## Computed longitudinal speed of sound, elastic constant C11, Poisson's ratio and mean nearest-neighbour distance of crystals that contain hydrogen

The values below were calculated, not measured. They cover longitudinal speed of sound, elastic constant C11, Poisson's ratio and mean nearest-neighbour distance for 9 crystals that contain hydrogen and were obtained with PET-OMAD-S in UPET.

| crystal | longitudinal speed of sound (km/s) | C11 (GPa) | Poisson's ratio | mean nearest-neighbour distance (Å) |
|---|---|---|---|---|
| Sr2HgH6 (I4/mmm) | 3.39 | 75 | 0.2816 | 2.1436 |
| LiZnH2 (P4/mmm) | 4.86 | 101 | 0.2915 | 1.9092 |
| MgZrH6 (R-3m) | 6.81 | 206 | 0.2439 | 1.9552 |
| Ni2HN (P-4m2) | 6.09 | 272 | 0.3478 | 1.7286 |
| ZrZnH6 (R-3m) | 5.24 | 178 | 0.3512 | 1.8975 |
| RbLiH2 (P4/mmm) | 3.99 | 31 | 0.2087 | 2.6641 |
| K2HCl (R-3m) | 3.98 | 26 | 0.2406 | 2.9426 |
| LuH2 (fluorite) | 5.01 | 236 | 0.1532 | 2.1523 |
| Sr5Ge3H (I4/mcm) | 3.71 | 61 | 0.2367 | 2.6820 |

The elastic constant C11 ranged from 26 GPa for K2HCl to 272 GPa for Ni2HN. In most pairs of crystals, the one with the higher longitudinal speed of sound also had the higher elastic constant C11. Against this tendency, RbLiH2 had a higher longitudinal speed of sound than Sr2HgH6 (3.99 km/s and 3.39 km/s) but a lower elastic constant C11 (31 GPa and 75 GPa).